Listed: maximum shift of a host atom and outward shift of the neighbours of 16 point defects in crystals that contain germanium. All values were calculated with PET-OMat-S in UPET.

```
crystal     crystal structure                                                                      defect  max. shift of a host atom (Å)  mean outward shift of neighbours (Å)
SnGeSiC                 P-4m2                                                Si vacancy, cell of 31 atoms                          1.838                                   0.1
Si5GeSn2                  R3m                                  Sn vacancy (site 3 of 4), cell of 47 atoms                          0.677                                  -0.5
Si5Ge3                   Cmm2                                  Si vacancy (site 3 of 3), cell of 31 atoms                          0.458                                  -0.3
Si5Ge2C3                   Cm                            Si-on-C antisite (site 1 of 3), cell of 30 atoms                          0.409                                   0.3
Si4Ge3C                 P-43m                                          Ge-on-C antisite, cell of 32 atoms                          0.406                                   0.4
BaLi2GeS4               I-42m                                                 S vacancy, cell of 31 atoms                          0.388                                   0.0
LiPd2Ge               Heusler                                                Pd vacancy, cell of 31 atoms                          0.283                                  -0.1
GePb              zinc blende                                         Ge-on-Pb antisite, cell of 32 atoms                          0.220                                  -0.2
SiGe2C                 Pmn2_1                                                 C vacancy, cell of 31 atoms                          0.214                                  -0.1
HfGeO4                   Cmmm                                                Hf vacancy, cell of 23 atoms                          0.200                                   0.1
Si3Ge2Sn                 P3m1                                         Ge-on-Sn antisite, cell of 24 atoms                          0.137                                  -0.1
CoNi2RuGe4                 Pm                                  Co vacancy (site 2 of 2), cell of 31 atoms                          0.119                                  -0.1
Si3Ge                    R-3m                                         Si-on-Ge antisite, cell of 32 atoms                          0.097                                  -0.1
SiGeSn2                   R3m                                         Si-on-Ge antisite, cell of 28 atoms                          0.067                                  -0.1
HfNiGe                  I-4m2  Ge-on-Hf antisite, +2% biaxial strain in the (001) plane, cell of 24 atoms                          0.051                                   0.0
SiGe                     P3m1                           Ge-on-Si antisite (site 2 of 4), cell of 32 atoms                          0.045                                   0.0
```

The largest maximum shift of a host atom in the table is found for the Si vacancy in SnGeSiC (1.838 Å), the smallest for the Ge-on-Si antisite in SiGe (0.045 Å). Sorting by the outward shift of the neighbours gives no clear ordering of the maximum shift of a host atom.